**Density and mean nearest-neighbour distance computed for crystals that contain manganese**

What follows are calculated density and mean nearest-neighbour distance for 7 crystals that contain manganese. I did the calculations in MACE at the MACE-MPA-0 level. The column with the mean atomic mass is taken from the formula, not from the calculations.

```
crystal    structure  mean atomic mass (u)  density (g/cm³)  mean nearest-neighbour distance (Å)
MnFeNiPt        Pmm2                 91.14             11.5                                2.565
Mn3Zn2Au        Cmmm                 82.09              9.3                                2.685
Mn2PtRuP2     Pmn2_1                 78.00              9.4                                2.357
MnCo2Pd         P4mm                 69.81              9.0                                2.524
Mn3GaN         Pm-3m                 49.71              7.5                                2.059
MnZn2CdO4         Pm                 45.26              5.4                                2.033
LiMnS2          R-3m                 31.50              3.3                                2.481
```

Of all the crystals here, MnFeNiPt has the highest density, 11.5 g/cm³, and LiMnS2 the lowest density, 3.3 g/cm³. As far as I can see, density and mean atomic mass tend to rise together here. An exception I noticed is Mn2PtRuP2: its density of 9.4 g/cm³ is above the 9.3 g/cm³ of Mn3Zn2Au, but its mean atomic mass, 78.00 u, is lower than the 82.09 u I get for Mn3Zn2Au.